Point defects in crystals that contain oxygen: maximum gap near the Fermi level and maximum atomic spin moment

Here we give calculated maximum gap near the Fermi level and maximum atomic spin moment for 12 point defects in crystals that contain oxygen. All values come from PBE runs in Quantum ESPRESSO.

\begin{tabular}{lrrrr}
\hline
crystal & crystal structure & defect & max. gap near the Fermi level (eV) & max. spin moment of an atom (μB) \\
\hline
BaTiO3 & R3m & 16.7\% N & 1.004 & 0.6 \\
MgO & P6\_3/mmc & Mg vacancy, cell of 31 atoms & 3.447 & 0.3 \\
Mg4MnO5 & R-3m & O vacancy (site 3 of 3), cell of 39 atoms & 0.273 & 4.1 \\
LaSc2AlO6 & R3 & Sn-doped, cell of 40 atoms & 2.226 & 0.2 \\
Mn2CrO6 & – & V-doped, sheet, cell of 36 atoms & 0.535 & 2.5 \\
ScInCdO4 & R3m & Cd vacancy, cell of 27 atoms & 1.408 & 0.5 \\
ZrO2 & Ccce & 12.5\% N, −3.6\% biaxial strain in the (110) plane & 2.391 & 0.5 \\
Ta3NbO10 & Pm & 5\% N & 1.042 & 0.5 \\
Hf2GeO6 & C222 & 4.17\% N & 2.624 & 0.6 \\
SnO2 & P4\_2/mnm & N-doped, cell of 24 atoms & 0.712 & 0.7 \\
Y2O3 & R-3c & Y vacancy, cell of 29 atoms & 4.167 & 0.5 \\
HfTi3O8 & P2/m & 12.5\% F & 2.292 & 0.3 \\
\hline
\end{tabular}

Broadly, a larger maximum atomic spin moment goes with a smaller maximum gap near the Fermi level in this set. Despite a maximum atomic spin moment of 0.5 μB, larger than the 0.2 μB of Sn-doped LaSc2AlO6, the Y vacancy in Y2O3 has a maximum gap near the Fermi level of 4.167 eV, which is larger than the 2.226 eV of Sn-doped LaSc2AlO6. The largest maximum gap near the Fermi level in the table belongs to the Y vacancy in Y2O3 (4.167 eV), the smallest to the O vacancy in Mg4MnO5 (0.273 eV).